For 14 copper interstitials, defect formation energy and maximum gap near the Fermi level were calculated with PBEsol in GPAW. The table sums up what came out.

```
crystal,crystal structure,defect,defect formation energy (eV),max. gap near the Fermi level (eV)
CaF2,fluorite,"Cu interstitial, cell of 25 atoms",5.40,1.771
NaCl,rock salt,"Cu interstitial, cell of 33 atoms",4.12,2.835
Si2GeN4,P2_1/m,"Cu interstitial, cell of 29 atoms",3.79,1.879
Hf3Si3N8,R3,"Cu interstitial, cell of 29 atoms",3.46,2.431
ZrCdN2,R-3m,"Cu interstitial, cell of 29 atoms",3.25,1.649
CaBr2,P4_2/mnm,"Cu interstitial, cell of 25 atoms",3.18,1.611
Ge3N4,P6_3/m,"Cu interstitial, cell of 29 atoms",3.02,1.505
SiGe5N8,Pm,"Cu interstitial, cell of 29 atoms",3.00,1.573
Zn2SeS,P-4m2,"Cu interstitial, cell of 33 atoms",2.74,1.330
Ta2O5,Pbam,"Cu interstitial, cell of 29 atoms",2.33,2.550
SiGe4SnN8,Pm,"Cu interstitial, cell of 29 atoms",2.24,0.884
ZrPtSi,half-Heusler,"Cu interstitial, cell of 25 atoms",1.35,0.563
Ga2BiSe4,P4/nnc,"Cu interstitial, cell of 29 atoms",1.32,0.861
Ba3AlAs3,Cmce,"Cu interstitial, cell of 29 atoms",0.99,0.577
```

The highest defect formation energy in the table belongs to the Cu interstitial in CaF2, at 5.40 eV, and the lowest to the Cu interstitial in Ba3AlAs3, at 0.99 eV. In most cases a larger maximum gap near the Fermi level goes along with a higher defect formation energy. The trend breaks for the Cu interstitial in Ta2O5 and the Cu interstitial in ZrCdN2. With 2.550 eV against 1.649 eV, the maximum gap near the Fermi level of the Cu interstitial in Ta2O5 is larger, while its defect formation energy of 2.33 eV is lower than the 3.25 eV of the Cu interstitial in ZrCdN2. The same kind of exception shows up for the Cu interstitial in Hf3Si3N8 and the Cu interstitial in CaF2. Although the Cu interstitial in Hf3Si3N8 has the larger maximum gap near the Fermi level of the two (2.431 eV vs. 1.771 eV), its defect formation energy of 3.46 eV is lower than the 5.40 eV of the Cu interstitial in CaF2. All defects here are neutral. Energies refer to atoms exchanged with the pure elements.